**Computed formation energy and mean nearest-neighbour distance of selected crystals of three elements**

Below are the formation energy and mean nearest-neighbour distance of 10 crystals of three elements. The values are results of SevenNet-l3i5 calculations carried out with SevenNet 0.13.0.

| crystal | formation energy (eV/atom) | mean nearest-neighbour distance (Å) |
|---|---|---|
| AuPd2Sn (Ama2) | -0.355 | 2.813 |
| Ta2WC3 (C2/m) | -0.366 | 2.199 |
| TiCr2Si6 (C222) | -0.419 | 2.477 |
| Pt2SiGe (P2_1/m) | -0.598 | 2.471 |
| Ti4AlN3 (P6_3/mmc) | -1.527 | 2.190 |
| GeSn3O8 (Pmm2) | -1.598 | 2.004 |
| Sc2AlN3 (I4/mmm) | -1.604 | 2.093 |
| Ga3InO6 (Cm) | -1.686 | 1.907 |
| Ga3InO6 (R3) | -1.733 | 1.975 |
| MgZn2O3 (Cmc2_1) | -1.840 | 1.995 |

Crystals with a larger mean nearest-neighbour distance mostly also have a higher formation energy. One exception is MgZn2O3. Its mean nearest-neighbour distance is larger than that of Ga3InO6 (Cm) (1.995 Å against 1.907 Å), but its formation energy, -1.840 eV/atom, is lower than that of Ga3InO6 (Cm), -1.686 eV/atom. The mean formation energy is -1.714 eV/atom for the 4 crystals that contain oxygen and -0.811 eV/atom for all other crystals in the table.